For each of 9 sheets that contain bismuth, the minimum direct gap and layer spacing given in the table were obtained from PBE+D3(BJ) calculations carried out with Quantum ESPRESSO.

| crystal | form | minimum direct gap (eV) | layer spacing (Å) |
|---|---|---|---|
| BiClO | 2 layers | 3.2 | 7.4448 |
| LiBiCl4 | 2 layers | 3.1 | 5.9255 |
| NaBiCl4 | 2 layers | 2.9 | 5.7831 |
| BiBr3 | 2 layers | 2.9 | 6.4589 |
| BiTeI | 3 layers | 1.0 | 6.8631 |
| Bi2S2O | 2 layers | 0.7 | 13.8738 |
| Bi2Se2S | parallel, Se over Bi | 0.7 | 9.6950 |
| CaBiS2F | 2 layers | 0.6 | 13.7487 |
| BiSbSe3 | 3 layers | 0.3 | 9.4632 |

Among the crystals in the table, BiClO has the largest minimum direct gap, at 3.2 eV, and BiSbSe3 has the smallest minimum direct gap, at 0.3 eV. An inverse relation between minimum direct gap and layer spacing is apparent. Crystals whose minimum direct gap is larger generally have a smaller layer spacing, though not in every case. An exception is BiClO. Its minimum direct gap (3.2 eV) is larger than that of NaBiCl4 (2.9 eV), yet its layer spacing, 7.4448 Å, is larger than the 5.7831 Å of NaBiCl4. Of the crystals in the table, 3 contain chlorine. Their minimum direct gap averages 3.1 eV, against 1.0 eV for the others.